### Calculated ionisation energy, electron affinity and minimum direct gap for sheets that contain tin

For 8 sheets that contain tin, ionisation energy, electron affinity and minimum direct gap were calculated with HSE06, using VASP. The results are collected below. Before these calculations, the structures were relaxed with PBEsol.

```
crystal	ionisation energy (eV)	electron affinity (eV)	minimum direct gap (eV)
HfSnN2Cl2	7.8	5.1	3.541
Pt3SnSe8	6.2	4.4	2.021
ZrSnS4	7.2	6.0	1.847
ZrTiSn2S8	7.2	5.5	1.843
TiSn2S6	6.9	5.5	1.803
Sn4TeSe4S3	6.4	5.1	1.396
SnPbSeS	4.5	2.8	1.238
Sn4TeSeS2	4.2	3.1	1.114
```

No crystal in the table exceeds the minimum direct gap of HfSnN2Cl2, 3.541 eV, and none falls below that of Sn4TeSeS2, 1.114 eV. In general, the minimum direct gap increases with the ionisation energy, though not in every case. Compare ZrTiSn2S8 and Pt3SnSe8. With 7.2 eV, the ionisation energy of ZrTiSn2S8 is higher than the 6.2 eV of Pt3SnSe8, yet its minimum direct gap, 1.843 eV, is smaller than 2.021 eV. Splitting the table by whether the crystals contain selenium gives a mean minimum direct gap of 1.442 eV for those 4 and 2.258 eV for the others.